# Indium-doped crystals and their calculated distance to the site's neighbours and substitution energy

The table below gives the distance to the site's neighbours and substitution energy of 6 indium-doped crystals. I calculated all values with MACE-MPA-0 in MACE.

<table>
<tr><th>crystal</th><th>crystal structure</th><th>defect</th><th>mean distance to neighbours (Å)</th><th>substitution energy (eV)</th></tr>
<tr><td>Si2GeN4</td><td>Pm</td><td>In-doped, cell of 28 atoms</td><td>2.05</td><td>3.240</td></tr>
<tr><td>SiPbC2</td><td>P-4m2</td><td>In-doped, cell of 32 atoms</td><td>2.24</td><td>2.728</td></tr>
<tr><td>ZrO2</td><td>Pca2_1</td><td>In-doped, cell of 24 atoms</td><td>2.27</td><td>6.730</td></tr>
<tr><td>CdSnAs2</td><td>I-42d</td><td>In-doped, cell of 32 atoms</td><td>2.69</td><td>-0.252</td></tr>
<tr><td>HgTe</td><td>P3_121</td><td>In-doped, cell of 24 atoms</td><td>2.85</td><td>-0.476</td></tr>
<tr><td>LiMg2Pt</td><td>R-3m</td><td>In-doped, +2% biaxial strain in the (111) plane, cell of 32 atoms</td><td>2.89</td><td>0.508</td></tr>
</table>

As a tendency, the substitution energy and the distance to the site's neighbours run in opposite directions: the crystals whose substitution energy is higher mostly have a distance to the site's neighbours that is smaller. Compared with In-doped Si2GeN4, In-doped ZrO2 has a higher substitution energy, 6.730 eV against 3.240 eV. Its distance to the site's neighbours, however, is larger: 2.27 Å for In-doped ZrO2 and 2.05 Å for In-doped Si2GeN4.